In this exercise we look at 6 crystals of space group P-31m. For each one, the elastic constant C11, lattice parameter c and Poisson's ratio were calculated with PET-MAD-S 1.6, using UPET.

```
crystal      C11 (GPa)  c (Å)  Poisson's ratio
Zr10AlGaPb6     178.57   5.96             0.23
Zr10AlGaSb6     187.29   5.87             0.26
Nb2PbO6         230.54   5.32             0.32
Zr10AlGaSi6     234.21   5.67             0.24
Ta2N            370.43   4.93             0.30
Ta2C            422.58   4.90             0.27
```

Of all the crystals listed, Ta2C has the highest elastic constant C11, 422.58 GPa, while Zr10AlGaPb6 has the lowest, 178.57 GPa. Here the two properties run against each other: where the lattice parameter c is larger, the elastic constant C11 is usually lower. A departure from this is found for Zr10AlGaSi6 and Nb2PbO6. Although the lattice parameter c of Zr10AlGaSi6 is larger (5.67 Å versus 5.32 Å), its elastic constant C11 is higher (234.21 GPa versus 230.54 GPa).

Calculations like these do not show whether all of these crystals can be made, and some of them exist only on paper.